Calculated densities of states near the Fermi level of crystals that contain antimony

This section turns to 10 crystals that contain antimony, whose densities of states near the Fermi level were computed with rev-vdW-DF2 as implemented in Quantum ESPRESSO and are listed in the table that follows. The mean atomic mass requires no calculation, since it is fixed by the chemical formula alone.

\begin{tabular}{lrrr}
\hline
crystal & structure & mean atomic mass (u) & DOS within 0.2 eV of the Fermi level (states/eV per atom) \\
\hline
In2SbI & P-6m2 & 119.58 & 0.39 \\
BSbN2 & Pmmn & 40.15 & 0.25 \\
Ba2NbSbO6 & Pmm2 & 58.53 & 0.13 \\
Ta3Sb & Pm-3n & 166.15 & 0.36 \\
InSbAsP & R3m & 85.62 & 0.18 \\
B2SbN & C2/m & 39.35 & 0.10 \\
SnPbSbCl & Amm2 & 120.78 & 0.34 \\
Sb2AsTe2 & C2/m & 114.73 & 0.26 \\
AlAgSb2Te5 & P3m1 & 112.93 & 0.20 \\
WMoSb2Cl2 & P-6m2 & 99.04 & 0.86 \\
\hline
\end{tabular}

Looking across the table, the mean atomic mass is mostly higher where the density of states near the Fermi level is higher, even if this does not hold for every pair of crystals. WMoSb2Cl2 runs against this tendency: its density of states near the Fermi level of 0.86 states/eV per atom is higher than that of SnPbSbCl (0.34 states/eV per atom), yet its mean atomic mass, 99.04 u, is lower than the 120.78 u found for SnPbSbCl.